Listed here are 10 crystals of three elements together with their net spin moment per atom, degree of spin polarisation near the Fermi level and density of states near the Fermi level. The calculations used LDA as implemented in Quantum ESPRESSO. The crystal structures were relaxed beforehand with PBE. Mean atomic masses come straight from the formulas, not from the calculations.

| crystal | net moment per atom (μB) | degree of spin polarisation (%) | DOS within 0.2 eV of the Fermi level (states/eV per atom) | mean atomic mass (u) |
|---|---|---|---|---|
| Co2IrRu (C2/m) | 0.624 | 7.27 | 1.456 | 103 |
| Co2NiPd (Pmmm) | 1.183 | 77.02 | 1.233 | 71 |
| Co2NiCu (P-6m2) | 1.015 | 66.45 | 0.962 | 60 |
| Fe2CoAu (Pmmm) | 1.740 | 55.87 | 0.832 | 92 |
| BaRuO3 (cubic perovskite) | 0.235 | 6.11 | 0.803 | 57 |
| CaRuO3 (I4/mcm) | 0.251 | 19.16 | 0.767 | 38 |
| TiVO4 (I-4m2) | 0.150 | 86.81 | 0.561 | 27 |
| TaCrN2 (P3m1) | 0.321 | 8.32 | 0.549 | 65 |
| YTiO3 (P3m1) | 0.142 | 63.72 | 0.547 | 37 |
| MnCuSe2 (R-3m) | 1.001 | 71.35 | 0.304 | 69 |

On the whole, mean atomic mass follows net spin moment per atom: where the net spin moment per atom is larger, the mean atomic mass tends to be higher. Compare Co2NiPd with Co2IrRu. Co2NiPd has the larger net spin moment per atom, 1.183 μB against 0.624 μB, and still its mean atomic mass of 71 u is lower than the 103 u of Co2IrRu.